The following table covers 16 crystals of space group Fm-3m that contain oxygen. It shows their calculated band gaps, obtained with TASK in GPAW 26.7.0. Before these calculations, each structure had been relaxed with r2SCAN. One column needs no calculation at all. The mean atomic mass comes straight from the chemical formula.

| crystal | mean atomic mass (u) | band gap (eV) |
|---|---|---|
| Ca2MgWO6 | 38.43 | 3.744 |
| Ca2ScTaO6 | 40.21 | 4.401 |
| TiGe2SnO6 | 40.78 | 2.728 |
| SrCaSn2O6 | 46.11 | 3.233 |
| Sr6TiO8 | 46.77 | 4.327 |
| Sr2TaAlO6 | 47.92 | 4.730 |
| Ba2CaMoO6 | 50.67 | 2.865 |
| Ba2ZrTiO6 | 50.97 | 3.248 |
| Sr6SnO8 | 51.49 | 4.524 |
| Ba2TiSnO6 | 53.72 | 3.769 |
| Sr6HfO8 | 55.48 | 5.690 |
| Ba2MgWO6 | 57.88 | 3.747 |
| Ba2ScTaO6 | 59.66 | 4.221 |
| SrSn2PbO6 | 62.82 | 3.022 |
| TiSnPb2O6 | 67.70 | 3.730 |
| MgWPb2O6 | 71.85 | 3.314 |

Sr6HfO8 has the largest band gap in the table, 5.690 eV. At the other end, TiGe2SnO6 has the smallest band gap, 2.728 eV. Knowing the band gap of a crystal here tells us little about its mean atomic mass. The two are not clearly related. Ca2MgWO6 and TiSnPb2O6 have nearly the same band gap, 3.744 eV and 3.730 eV. Their values of mean atomic mass, however, differ clearly: 38.43 u against 67.70 u. The 3 crystals that contain tantalum have a mean band gap of 4.451 eV. For the rest, the mean is 3.688 eV. These results come from calculations alone. They do not show that all of the crystals can be made, and some have only ever existed on paper.